**The density and volume per atom of crystals of space group R3m**

Listed below are 11 crystals of space group R3m together with their density and volume per atom, as calculated in UPET at the PET-MAD-S 1.6 level. Bear in mind that the mean atomic mass is a property of the formula alone and not an output of the calculations.

```
crystal,mean atomic mass (u),density (g/cm³),volume per atom (Å³)
Al3GaAsP3,40,3.14,21.0
AlAgS2,50,4.48,18.4
ZnBeSe2,58,4.84,19.9
AlIn3As4,84,5.17,27.0
Zn2TeSe,84,5.47,25.6
Si3Ge4Pb2C,80,5.84,22.8
CdSnBiP,118,6.17,31.7
AlGaHgO4,52,7.55,11.4
TlBiTeSe,155,7.81,33.0
ZrHfSiN,78,8.46,15.3
TiTaCN,64,10.11,10.5
```

Of the crystals listed, TlBiTeSe has the largest volume per atom (33.0 Å³) and TiTaCN the smallest (10.5 Å³). As a general trend, a crystal with a higher mean atomic mass tends to have a larger volume per atom too. One case running against this is TiTaCN, whose mean atomic mass (64 u) exceeds that of Al3GaAsP3 (40 u) while its volume per atom (10.5 Å³) is smaller than that of Al3GaAsP3 (21.0 Å³).